## Crystals of space group R3 that contain oxygen compared by elastic constant C33, elastic constant C13, bulk modulus and elastic constant C11

Below you'll find elastic constant C33, elastic constant C13, bulk modulus and elastic constant C11 for 11 crystals of space group R3 that contain oxygen. These are calculated values (SevenNet-0, run in SevenNet 0.13.0).

| crystal | C33 (GPa) | C13 (GPa) | bulk modulus (GPa) | C11 (GPa) |
|---|---|---|---|---|
| FeRuBi2O6 | 93 | 57.8 | 84.50 | 142.67 |
| Ba3CaMg2B3O9F3 | 127 | 47.3 | 73.57 | 104.40 |
| ZnHgSn2O6 | 134 | 74.9 | 120.19 | 229.59 |
| LiZr2BiO6 | 138 | 50.0 | 87.09 | 160.71 |
| Cd2GeSnO6 | 170 | 84.4 | 135.73 | 245.72 |
| YGaIn2O6 | 186 | 94.6 | 145.72 | 249.74 |
| BaCaScNbO6 | 188 | 79.5 | 132.45 | 252.99 |
| AlIn3O6 | 212 | 103.7 | 160.18 | 278.07 |
| Mg2HfGeO6 | 216 | 79.1 | 146.59 | 280.89 |
| Li2HfWO6 | 220 | 86.4 | 120.05 | 207.09 |
| ScTiAl2O6 | 247 | 115.8 | 185.01 | 326.51 |

The bulk modulus ranges from 73.57 GPa for Ba3CaMg2B3O9F3 up to 185.01 GPa for ScTiAl2O6. As a rule, a higher bulk modulus goes along with a higher elastic constant C11 in this table, though it doesn't hold for every pair. One exception is Cd2GeSnO6 compared with BaCaScNbO6: the bulk modulus of Cd2GeSnO6 is higher (135.73 GPa against 132.45 GPa), but its elastic constant C11 is lower, at 245.72 GPa against 252.99 GPa.